This table covers 10 crystals of space group P4/mmm. For each crystal it gives mean nearest-neighbour distance, maximum zone-centre phonon frequency without LO shift and minimum optical phonon frequency. The values come from PET-MAD-S 1.6 calculations run in UPET.

```
crystal   mean nearest-neighbour distance (Å)  max. phonon at Γ, no LO shift (cm⁻¹)  min. optical phonon at Γ (cm⁻¹)
TaNbP2                                 2.5324                                334.50                          −195.14
K2TaNbO6                               2.1624                                730.08                          −186.47
Na2TiWO6                               2.0221                                836.57                          −172.85
K2CuBiF6                               2.3282                                366.59                           −76.27
TaNbC2                                 2.2376                                515.13                            28.79
Sr2BiH                                 2.8453                                707.51                            49.64
Ba2SrPbO                               2.8987                                211.75                            53.82
TiTaAl2                                2.8209                                312.43                           128.98
TiAl6W                                 2.6776                                381.78                           131.79
ZrTaCN                                 2.2599                                561.90                           137.93
```

In this table, a larger mean nearest-neighbour distance tends to go with a lower maximum zone-centre phonon frequency without LO shift. The tendency has exceptions. Compare Sr2BiH with K2CuBiF6. The mean nearest-neighbour distance is 2.8453 Å for Sr2BiH and 2.3282 Å for K2CuBiF6, so it is larger for Sr2BiH. The maximum zone-centre phonon frequency without LO shift is 707.51 cm⁻¹ for Sr2BiH and 366.59 cm⁻¹ for K2CuBiF6, which is higher for Sr2BiH. Of all crystals in the table, Ba2SrPbO has the largest mean nearest-neighbour distance, with 2.8987 Å. Na2TiWO6 has the smallest, with 2.0221 Å. Sr2BiH and TiTaAl2 stand close together in mean nearest-neighbour distance, at 2.8453 Å and 2.8209 Å. In maximum zone-centre phonon frequency without LO shift they are clearly apart, at 707.51 cm⁻¹ and 312.43 cm⁻¹.

The phonon table lists imaginary frequencies as negative numbers. Where such a value appears, the structure is not stable as given.